For 14 crystals that contain nitrogen, the table reports density, mean nearest-neighbour distance and minimum direct gap as obtained from calculations with WC. These calculations were carried out in SIESTA 5.4.2. The column of mean atomic masses is derived from the formulas, not from the calculations.

| crystal | density (g/cm³) | mean nearest-neighbour distance (Å) | mean atomic mass (u) | minimum direct gap (eV) |
|---|---|---|---|---|
| BN (zinc blende) | 3.46 | 1.5694 | 12.41 | 8.8 |
| AlN (rock salt) | 4.07 | 2.0301 | 20.49 | 5.6 |
| AlBN2 (P3m1) | 3.30 | 1.6487 | 16.45 | 5.1 |
| ZrNF (half-Heusler) | 5.97 | 2.2390 | 41.41 | 3.7 |
| Si5GeN8 (F-43m) | 4.45 | 1.8452 | 23.22 | 3.4 |
| CuCSN (R3m) | 2.97 | 1.4864 | 30.41 | 2.8 |
| ZrCdN2 (R-3m) | 7.53 | 2.2858 | 57.91 | 2.2 |
| AlGa5N6 (P3m1) | 5.59 | 1.9399 | 38.30 | 2.1 |
| ScAl3N4 (Pm-3m) | 4.08 | 2.1000 | 22.74 | 2.0 |
| Sc5In2N7 (R-3m) | 5.61 | 2.2512 | 39.46 | 1.5 |
| Zr3Si3N8 (R-3m) | 5.09 | 1.9797 | 33.57 | 1.4 |
| Y3InN4 (R-3m) | 6.50 | 2.4017 | 54.70 | 1.4 |
| Sc5InN6 (C2/m) | 5.11 | 2.2178 | 35.30 | 1.2 |
| Sc2AlN3 (I4/mmm) | 4.22 | 2.1037 | 26.49 | 0.3 |

Crystals with a higher mean atomic mass tend to have a higher density. One exception concerns CuCSN and AlN. Of the two, CuCSN has the higher mean atomic mass, at 30.41 u compared with 20.49 u. Its density of 2.97 g/cm³ is nevertheless lower than the 4.07 g/cm³ found for AlN. Although the atoms of CuCSN are heavier than those of AlN, CuCSN is less dense. The reason is its volume per atom of 17.004 Å³, compared with 8.366 Å³. Density is mean atomic mass divided by this volume.